## Net spin moment per atom and density of states near the Fermi level of crystals of three elements

We ran PBE calculations in FLEUR for 7 crystals of three elements. The table gives the resulting net spin moment per atom and density of states near the Fermi level for each of them. The structures used here come from an earlier relaxation with PBEsol.

```
crystal            net moment per atom (μB)  DOS within 0.2 eV of the Fermi level (states/eV per atom)
SmCuSn (P6_3mc)                        1.84                                                      4.116
Co3PdPt2 (P4/mmm)                      1.11                                                      1.098
Cr4CN3 (Cmmm)                          0.82                                                      0.742
ErRh3C (Pm-3m)                         0.56                                                      3.872
MnCoB2 (P2_1/m)                        0.47                                                      0.632
VW4N5 (I4/m)                           0.22                                                      0.528
FeNiB2 (Imma)                          0.19                                                      0.407
```

The net spin moment per atom is largest for SmCuSn (1.84 μB) and smallest for FeNiB2 (0.19 μB). In most cases, the crystal with the larger net spin moment per atom also has the higher density of states near the Fermi level. Co3PdPt2 and ErRh3C go against this tendency. With a net spin moment per atom of 1.11 μB, Co3PdPt2 is above ErRh3C (0.56 μB), while the density of states near the Fermi level of Co3PdPt2, 1.098 states/eV per atom, is lower than that of ErRh3C, 3.872 states/eV per atom.